### Computed density of states near the Fermi level, volume per atom and density for crystals of three elements

Listed below are 7 crystals of three elements together with their density of states near the Fermi level, volume per atom and density. These values were obtained from calculations with PW91 performed in GPAW. The mean atomic mass given in the table was not a result of the calculations but followed directly from the chemical formula.

```
crystal   structure  DOS within 0.2 eV of the Fermi level (states/eV per atom)  volume per atom (Å³)  mean atomic mass (u)  density (g/cm³)
Al2CoRu     Heusler                                                       0.51                12.684                  53.5             7.00
LiZn2Ni     Heusler                                                       0.40                12.695                  49.1             6.42
TiTa2Si6       C222                                                       0.25                14.588                  64.3             7.31
NbMn2Al     Heusler                                                       0.77                13.481                  57.4             7.08
TiNb2Si6       C222                                                       0.26                14.626                  44.7             5.07
TiMo2Si6       C222                                                       0.38                13.820                  45.4             5.45
TiV2Si6        C222                                                       0.35                13.342                  35.4             4.40
```

In most cases, a higher density of states near the Fermi level was accompanied by a smaller volume per atom. This did not hold for NbMn2Al and LiZn2Ni. The density of states near the Fermi level of NbMn2Al, 0.77 states/eV per atom, exceeded that of LiZn2Ni, 0.40 states/eV per atom, but the volume per atom of NbMn2Al was larger, at 13.481 Å³ against 12.695 Å³. Averaged over the 4 crystals that contain titanium, the density of states near the Fermi level was 0.31 states/eV per atom, compared with 0.56 states/eV per atom for the remaining crystals. The density of states near the Fermi level was highest for NbMn2Al, at 0.77 states/eV per atom, and lowest for TiTa2Si6, at 0.25 states/eV per atom.